## A table of basal-plane phonon-limited resistivity at 300 K and electron–phonon coupling constant for crystals of two elements

What follows is a table of 6 crystals of two elements together with their basal-plane phonon-limited resistivity at 300 K and electron–phonon coupling constant. The values are not measured but calculated, using PBEsol as implemented in ABINIT 10.8.3.

```
crystal  structure  basal-plane phonon-limited resistivity at 300 K (μΩ cm)  electron–phonon coupling λ
NbC      NiAs type                                                       51                        0.94
WSi2        I4/mmm                                                       12                        0.09
ReB2      P6_3/mmc                                                       12                        0.21
SnSb          I4mm                                                        9                        0.52
LiMg        P4/mmm                                                        7                        0.32
AlB2        P6/mmm                                                        4                        0.42
```

Of the crystals listed, NbC has the largest electron–phonon coupling constant, 0.94, and WSi2 the smallest, at 0.09. No clear connection between the electron–phonon coupling constant and the basal-plane phonon-limited resistivity at 300 K can be made out in this table.